## Ionisation energy, surface energy, band gap and mean nearest-neighbour distance across films that contain zinc

Here you will find 7 films that contain zinc, each with its ionisation energy, surface energy, band gap and mean nearest-neighbour distance as calculated in SIESTA at the WC level.

```
crystal            crystal structure   film  ionisation energy (eV)  surface energy (J/m²)  band gap (eV)  mean nearest-neighbour distance (Å)
ZnF2(110)                     rutile  6.7 Å                    8.64                  0.503          3.763                                 1.97
Mg2Zn2SeS3(11-20)               P3m1  3.9 Å                    6.13                  0.466          3.037                                 2.35
ZnS(10-10)                  wurtzite  9.8 Å                    5.98                  0.552          2.553                                 2.29
Zn2TeS(11-20)                    R3m  4.0 Å                    5.82                  0.291          2.927                                 2.36
ZnCdTeSe(11-20)                  R3m  4.4 Å                    5.56                  0.333          2.332                                 2.51
Li2ZnCdP2(11-20)                 R3m  8.4 Å                    4.09                  0.700          1.264                                 2.47
NaZnSb(100)                   P4/nmm  4.4 Å                    3.16                  0.487          0.520                                 2.77
```

The largest band gap belongs to ZnF2(110), and the smallest to NaZnSb(100). Crystals with a higher ionisation energy mostly have a larger band gap as well. ZnS(10-10) and Zn2TeS(11-20) go against this: ZnS(10-10) has an ionisation energy of 5.98 eV and Zn2TeS(11-20) one of 5.82 eV, but the band gap is 2.553 eV for ZnS(10-10) and 2.927 eV for Zn2TeS(11-20), so that of ZnS(10-10) is smaller.